## Calculated density and mean nearest-neighbour distance of crystals of space group Amm2

The table collects PET-OMat-S results from UPET for the density and mean nearest-neighbour distance of 12 crystals of space group Amm2. The calculations do not produce the mean atomic mass, which follows from the chemical formula.

| crystal | density (g/cm³) | mean nearest-neighbour distance (Å) | mean atomic mass (u) |
|---|---|---|---|
| Li4Si2PN3 | 1.53 | 1.83 | 15.7 |
| Si4Ge3C | 3.82 | 2.18 | 42.8 |
| VGe2SbO6 | 4.05 | 1.88 | 41.4 |
| GaIn3P4 | 4.46 | 2.48 | 67.3 |
| YScAlN3 | 4.62 | 2.14 | 33.8 |
| TiMoSi4 | 5.00 | 2.52 | 42.7 |
| NbVTe5 | 5.30 | 2.68 | 111.7 |
| MnNi | 8.76 | 2.47 | 56.8 |
| Fe4CoNi2Pd | 8.78 | 2.51 | 63.3 |
| PdRuSi | 9.20 | 2.39 | 78.5 |
| TaNb4N5 | 9.33 | 2.24 | 62.3 |
| Ni2Ir4Ge3 | 14.60 | 2.51 | 122.7 |

A higher mean atomic mass largely goes together with a higher density, though not for every pair of crystals. NbVTe5 departs from this trend: its mean atomic mass is higher than that of TaNb4N5 (111.7 u against 62.3 u), yet its density is lower (5.30 g/cm³ against 9.33 g/cm³).

Although the atoms of NbVTe5 are heavier, it is the less dense of the two because they take up more room, with a volume per atom of 34.998 Å³ against 11.081 Å³ for TaNb4N5. Since density is the mean atomic mass divided by the volume per atom, this difference in volume accounts for the result. Crystals that contain nickel, 3 in number, reach a mean density of 10.71 g/cm³, while the others reach 5.26 g/cm³. Ni2Ir4Ge3 has the highest density in the table (14.60 g/cm³), and Li4Si2PN3 has the lowest density (1.53 g/cm³).